## Point defects in crystals that contain cobalt, with computed change in volume per atom, substitution energy and distance to the site's neighbours

The following values of change in volume per atom, substitution energy and distance to the site's neighbours were computed for 9 point defects in crystals that contain cobalt. All calculations were performed with PBEsol in the unnamed plane-wave code.

```
crystal     crystal structure                      defect  change in volume (%)  substitution energy (eV)  mean distance to neighbours (Å)
GaCo                CsCl type  In-doped, cell of 32 atoms                  1.81                       1.3                           2.5452
FeCo2Ge               Heusler  Al-doped, cell of 32 atoms                 -0.09                      -0.8                           2.4613
CoPdO2                   R-3m  Cu-doped, cell of 28 atoms                 -0.62                       0.1                           1.9142
La3Co4Sn13              Pm-3n  In-doped, cell of 40 atoms                 -0.02                       0.1                           3.2609
Co3W                 P6_3/mmc  Ni-doped, cell of 24 atoms                  0.13                       0.0                           2.5117
CoSi                    P2_13  Sb-doped, cell of 32 atoms                  4.97                       6.7                           2.6579
MnAlCo2               Heusler  Ir-doped, cell of 32 atoms                  1.48                      -0.3                           2.5080
CoSi2                fluorite  Ir-doped, cell of 24 atoms                  2.61                       0.3                           2.4258
Co3PtSi4                   R3  Ga-doped, cell of 32 atoms                  2.50                       3.3                           2.6425
```

At one end of the range lies Sb-doped CoSi, whose substitution energy of 6.7 eV is the highest in the table. At the other end lies Al-doped FeCo2Ge, with -0.8 eV. As a rule, though not without exceptions, the substitution energy is higher for those crystals whose change in volume per atom is larger. The trend does not hold for Ir-doped MnAlCo2 and Cu-doped CoPdO2: although Ir-doped MnAlCo2 has the larger change in volume per atom of the two (1.48 % against -0.62 %), its substitution energy of -0.3 eV is lower than the 0.1 eV of Cu-doped CoPdO2. A mean substitution energy of 3.4 eV is obtained for the 3 crystals that contain silicon, and one of 0.1 eV for the rest. Neutral defects are considered, and the energies are referred to the pure elements as the source and sink of atoms.